Calculated formation energy, density and mean nearest-neighbour distance for crystals of space group R32

This file holds formation energy, density and mean nearest-neighbour distance for 14 crystals of space group R32. The values come from SevenNet-l3i5 calculations run in SevenNet 0.13.0. Note on mean atomic mass: it is derived from the formula alone.

| crystal | mean atomic mass (u) | formation energy (eV/atom) | density (g/cm³) | mean nearest-neighbour distance (Å) |
|---|---|---|---|---|
| Cu5As | 65.4 | 0.049 | 8.59 | 2.5939 |
| Al3S2 | 29.0 | -0.084 | 1.97 | 2.4037 |
| RbLiTa2O6 | 55.0 | -2.557 | 7.13 | 2.1366 |
| KCuBi2O6 | 61.7 | -0.833 | 7.12 | 2.1095 |
| Sc2NbPbO6 | 48.6 | -2.509 | 6.05 | 2.0255 |
| HgGeO3 | 64.2 | -0.915 | 8.71 | 2.0159 |
| BaZrAl2O6 | 37.9 | -2.830 | 5.64 | 2.0147 |
| BaTi3O6 | 37.7 | -2.769 | 5.15 | 2.0136 |
| AlInO3 | 38.0 | -2.200 | 5.78 | 1.9911 |
| SrSc2TiO6 | 32.1 | -3.084 | 4.13 | 1.9795 |
| YAl2InO6 | 35.4 | -2.728 | 5.67 | 1.9657 |
| CaHfAl2O6 | 36.9 | -3.062 | 6.15 | 1.9423 |
| KBe2BBr2O3 | 30.6 | -2.272 | 2.76 | 1.8494 |
| BaAl2B2O7 | 27.1 | -2.851 | 2.94 | 1.5750 |

The formation energy is highest for Cu5As and lowest for SrSc2TiO6. The values are 0.049 eV/atom and -3.084 eV/atom. Sorting by mean nearest-neighbour distance roughly sorts by formation energy too. Crystals with a larger mean nearest-neighbour distance mostly have a higher formation energy. Compare BaZrAl2O6 and KBe2BBr2O3. BaZrAl2O6 has the larger mean nearest-neighbour distance, 2.0147 Å against 1.8494 Å. But its formation energy is lower, -2.830 eV/atom against -2.272 eV/atom. A similar mean nearest-neighbour distance does not mean a similar formation energy. HgGeO3 and AlInO3 have 2.0159 Å and 1.9911 Å, but -0.915 eV/atom and -2.200 eV/atom.